# Computed effective hole mass and volume per atom of selected crystals of space group Pm

The table below gives the effective hole mass and volume per atom of 11 crystals of space group Pm, calculated with r2SCAN in the unnamed code.

| crystal | hole mass (mₑ) | volume per atom (Å³) |
|---|---|---|
| Al3GaSb2AsP | 0.26 | 25.22 |
| Si7GeC8 | 0.67 | 10.52 |
| Si3Ge3N8 | 1.29 | 11.33 |
| Y2Sc3InN6 | 0.42 | 14.85 |
| Ta3VO10 | 2.93 | 13.37 |
| Ga4In4As7P | 0.08 | 25.14 |
| Ga3AlN4 | 0.63 | 11.13 |
| Si3CN4 | 0.61 | 10.61 |
| ScAlB2N4 | 1.31 | 8.83 |
| Fe2TeSe3 | 0.58 | 17.67 |
| HfSiGe2O8 | 1.59 | 9.70 |

At 25.22 Å³, the volume per atom of Al3GaSb2AsP is the largest in the set. At the other end is ScAlB2N4, with 8.83 Å³. On the whole, the effective hole mass and the volume per atom move in opposite directions: a larger effective hole mass mostly goes with a smaller volume per atom. One exception is Ta3VO10. Its effective hole mass of 2.93 mₑ is larger than the 0.67 mₑ of Si7GeC8, but its volume per atom, 13.37 Å³, is larger than that of Si7GeC8, 10.52 Å³. On average, the volume per atom is 20.50 Å³ for the 3 crystals that contain gallium, and 12.11 Å³ for the rest.